Calculated band gap on the k-point mesh, lattice parameter a and lattice parameter b for crystals of space group Pmma that contain fluorine

We calculated the band gap on the k-point mesh, lattice parameter a and lattice parameter b of 13 crystals of space group Pmma that contain fluorine with PBE+U, using VASP 6.6.1, and collect the values below. Zero stands for any gap under 0.1 eV.

| crystal | gap on the k-point mesh (eV) | a (Å) | b (Å) |
|---|---|---|---|
| RbIn2FeF10 | 3.70 | 8.060 | 7.769 |
| CsIn2FeF10 | 3.71 | 8.186 | 7.754 |
| KSc2CrF10 | 3.56 | 7.889 | 7.589 |
| CsSc2CrF10 | 3.46 | 8.095 | 7.570 |
| KV2InF10 | 2.68 | 7.942 | 7.529 |
| CsMn2InF10 | 0.00 | 7.808 | 7.501 |
| RbCr3F10 | 2.30 | 7.675 | 7.498 |
| CsScFe2F10 | 3.31 | 7.960 | 7.455 |
| CsScMn2F10 | 0.00 | 7.807 | 7.450 |
| RbV3F10 | 2.21 | 7.852 | 7.414 |
| CsV3F10 | 2.23 | 7.955 | 7.402 |
| RbScCo2F10 | 2.01 | 7.772 | 7.325 |
| BaVF5 | 2.41 | 7.708 | 5.491 |

RbIn2FeF10 reaches the largest lattice parameter b in the table (7.769 Å), while BaVF5 has the smallest (5.491 Å). Crystals with a larger lattice parameter b mostly have a larger band gap on the k-point mesh as well. Compare CsMn2InF10 and BaVF5: the lattice parameter b is 7.501 Å for CsMn2InF10 and 5.491 Å for BaVF5, while the band gap on the k-point mesh is 0.00 eV and 2.41 eV. Against the tendency, the band gap on the k-point mesh of CsMn2InF10 is smaller. Crystals that contain vanadium (4 in the table) reach a mean lattice parameter b of 6.959 Å, compared with 7.546 Å for the rest.